# Manganese-doped crystals and their calculated maximum atomic spin moment, density of states near the Fermi level and substitution energy

I used VASP with PBEsol to calculate the maximum atomic spin moment, density of states near the Fermi level and substitution energy of 18 manganese-doped crystals, and the table lists the results.

```
crystal     crystal structure                      defect  max. spin moment of an atom (μB)  DOS within 0.4 eV of the Fermi level (states/eV per atom)  substitution energy (eV)
Fe2As                  P4/nmm  Mn-doped, cell of 24 atoms                             2.142                                                       1.01                       0.1
LaAl2Ru2B              P4/mmm  Mn-doped, cell of 24 atoms                             0.002                                                       0.49                       1.0
NiRuSi                     Pm  Mn-doped, cell of 24 atoms                             2.670                                                       0.71                       0.5
Nb2W2CN3                   Pm  Mn-doped, cell of 24 atoms                             2.394                                                       0.20                       0.4
AlCoCu           half-Heusler  Mn-doped, cell of 24 atoms                             1.137                                                       1.00                       0.0
LiFeO2               I4_1/amd  Mn-doped, cell of 32 atoms                             3.512                                                       0.53                      -1.5
Hf3InN4                 Pm-3m  Mn-doped, cell of 32 atoms                             3.529                                                       0.24                      -2.7
Al                        hcp  Mn-doped, cell of 48 atoms                             2.545                                                       0.42                      -0.1
Fe3C                     Pnma  Mn-doped, cell of 32 atoms                             1.840                                                       1.02                      -0.1
FeGe                    P2_13  Mn-doped, cell of 32 atoms                             2.146                                                       0.82                       0.0
FeNiCu                   P3m1  Mn-doped, cell of 27 atoms                             2.525                                                       0.90                       0.3
Nb3Ir                   Pm-3n  Mn-doped, cell of 32 atoms                             2.177                                                       0.78                       0.7
TiNbSi4                  F222  Mn-doped, cell of 36 atoms                             1.262                                                       0.34                       1.7
Ir                        fcc  Mn-doped, cell of 27 atoms                             2.109                                                       0.86                      -0.8
CoB                      Pnma  Mn-doped, cell of 32 atoms                             1.127                                                       0.43                       0.4
TlNi2S2                I4/mmm  Mn-doped, cell of 25 atoms                             1.835                                                       0.88                      -0.6
Ti6Ni16Ge7              Fm-3m  Mn-doped, cell of 29 atoms                             3.531                                                       0.73                       1.7
FeCoNi                   I4mm  Mn-doped, cell of 27 atoms                             2.908                                                       1.10                       0.2
```

The density of states near the Fermi level is highest for Mn-doped FeCoNi and lowest for Mn-doped Nb2W2CN3, with values of 1.10 states/eV per atom and 0.20 states/eV per atom. In this table, the substitution energy and the density of states near the Fermi level show no clear relation to each other. The mean density of states near the Fermi level is 0.90 states/eV per atom for the 6 crystals that contain iron and 0.59 states/eV per atom for the others.